This table collects calculated formation energy and transverse speed of sound for 9 crystals that contain magnesium, obtained with PBE in VASP.

```
crystal,structure,formation energy (eV/atom),transverse speed of sound (km/s)
MgAgSb,P4/nmm,-0.1409,1.56
MgZnCd2Te4,I-4,-0.5585,1.71
MgCd2Se3,P6_3mc,-0.8292,1.79
Mg4Te3Se,P3m1,-0.9558,1.88
MgZn3O4,Pm-3m,-1.6530,3.56
MgSnO3,cubic perovskite,-1.4800,3.77
Mg8SiGe3,Pm-3m,-0.2460,3.96
MgZnO2,P4/mmm,-2.0150,4.16
MgTiO3,R3c,-2.9625,4.50
```

Of all entries, MgAgSb has the highest formation energy, -0.1409 eV/atom, and MgTiO3 the lowest, -2.9625 eV/atom. As a tendency, formation energy and transverse speed of sound move in opposite directions across these crystals. Against this tendency, Mg8SiGe3 combines a higher formation energy than Mg4Te3Se (-0.2460 eV/atom against -0.9558 eV/atom) with a transverse speed of sound that is higher (3.96 km/s against 1.88 km/s). A mean formation energy of -2.0276 eV/atom holds for the 4 crystals that contain oxygen, and a mean of -0.5461 eV/atom for all others.